# Extinction coefficient at 193 nm, extinction coefficient at 589 nm and onset of strong absorption of crystals of 5 elements

For each of 6 crystals of 5 elements the table gives extinction coefficient at 193 nm, extinction coefficient at 589 nm and onset of strong absorption from PBEsol (shifted to the HSE06 gap) calculations run in VASP.

```
crystal,structure,extinction coefficient at 193 nm,extinction coefficient at 589 nm,onset of absorption above 10 per μm (eV)
Na3Al2AgB2S8,C2,1.43,0.000,4.49
NaAlAgBS4,I-4,1.59,0.000,4.25
NaAl2Ag3B2S8,C2,1.69,0.000,4.17
Zr2Zn2CuAg3Se8,C2,1.49,0.051,2.74
ZrZnCuAgSe4,I-4,1.69,0.027,2.69
Zr2Zn2Cu3AgSe8,C2,1.77,0.073,2.62
```

The extinction coefficient at 193 nm is highest for Zr2Zn2Cu3AgSe8 (1.77) and lowest for Na3Al2AgB2S8 (1.43). Crystals with a higher onset of strong absorption tend to have a lower extinction coefficient at 193 nm. Not every pair fits. Although the onset of strong absorption of NaAlAgBS4 is higher than that of Zr2Zn2CuAg3Se8 (4.25 eV, 2.74 eV), its extinction coefficient at 193 nm, 1.59, is higher than the 1.49 of Zr2Zn2CuAg3Se8.